The following table contains the calculated density of states near the Fermi level and defect formation energy for 9 point defects in crystals that contain zinc. All values were obtained with r2SCAN in VASP 6.6.1.

| crystal | crystal structure | defect | DOS within 0.4 eV of the Fermi level (states/eV per atom) | defect formation energy (eV) |
|---|---|---|---|---|
| Ba3Zn2Au2P4 | P-3m1 | Ba vacancy (next to 6 Au and 6 P), cell of 32 atoms | 0.1 | 3.50 |
| MgZnAg6 | P4/mmm | Mg interstitial, cell of 33 atoms | 0.3 | 1.28 |
| Mg7Zn | P-6m2 | Mg-on-Zn antisite, cell of 72 atoms | 0.3 | -0.02 |
| La2MgZn3Al4 | P-4m2 | Zn vacancy (4-fold site), cell of 29 atoms | 0.4 | 2.33 |
| Hf3ZnN | Cmcm | Zn interstitial, cell of 31 atoms | 0.5 | 3.02 |
| ZnCuS2 | P-4m2 | Zn-on-Cu antisite, cell of 32 atoms | 0.5 | -1.38 |
| ZnCuO2 | P3m1 | O vacancy (site 1 of 6), cell of 47 atoms | 0.6 | 1.79 |
| ZrZn3Ni2 | P6/mmm | Zr vacancy, cell of 35 atoms | 0.6 | 4.33 |
| Zr6ZnSb2 | P-62m | Zr vacancy (11-fold site), cell of 26 atoms | 0.8 | 3.17 |

The data gave no indication that the density of states near the Fermi level and the defect formation energy were related. With 4.33 eV, the Zr vacancy in ZrZn3Ni2 showed the highest defect formation energy of all entries. At the other end, the defect formation energy of the Zn-on-Cu antisite in ZnCuS2 was -1.38 eV.